Calculated basal-plane Drude plasma energy and basal-plane product of resistivity and mean free path for 9 crystals that contain palladium follow. Method: PBEsol, program: unnamed code.

```
crystal  structure  basal-plane Drude plasma energy (eV)  basal-plane product of resistivity and mean free path (×10⁻¹⁶ Ω m²)
PdPt          R-3m                                   8.0                                                                 4.05
CuPd          R-3m                                   7.1                                                                 6.90
AgPd          R-3m                                   6.7                                                                 7.57
AuPd        P4/mmm                                   6.7                                                                 8.37
Au2Pd       I4/mmm                                   6.4                                                                11.66
AuPd          R-3m                                   6.2                                                                 7.83
AlCuPd2     I4/mmm                                   5.9                                                                14.50
TaPd        P4/nmm                                   5.4                                                                 9.70
InPd5        P-62m                                   4.9                                                                 8.62
```

The largest basal-plane product of resistivity and mean free path in the table belongs to AlCuPd2 (14.50 ×10⁻¹⁶ Ω m²), the smallest to PdPt (4.05 ×10⁻¹⁶ Ω m²). Crystals with a higher basal-plane Drude plasma energy mostly have a smaller basal-plane product of resistivity and mean free path. Au2Pd and InPd5 go against this tendency. Au2Pd has the higher basal-plane Drude plasma energy (6.4 eV against 4.9 eV), yet its basal-plane product of resistivity and mean free path is larger: 11.66 ×10⁻¹⁶ Ω m² against 8.62 ×10⁻¹⁶ Ω m².